The table lists the minimum optical phonon frequencies of 6 crystals that contain copper, calculated with HSE12s in the unnamed code. No calculation is needed for the mean atomic mass, which follows from the formula.

| crystal | min. optical phonon at Γ (cm⁻¹) | mean atomic mass (u) |
|---|---|---|
| Al2NiCu (Heusler) | 138.7 | 44.1 |
| Al3NiCu2 (P4/mmm) | 118.2 | 44.5 |
| GaCu7 (Fm-3m) | 98.7 | 64.3 |
| Cu7Ge (Fm-3m) | 94.6 | 64.7 |
| Cu2ZnSnS4 (I-4) | 75.3 | 54.9 |
| AlGaCu2O4 (R-3m) | 58.3 | 36.0 |

Across these crystals, the mean atomic mass gives no clear indication of the minimum optical phonon frequency. Of the crystals listed, Al2NiCu has the highest minimum optical phonon frequency, at 138.7 cm⁻¹, and AlGaCu2O4 the lowest minimum optical phonon frequency, at 58.3 cm⁻¹.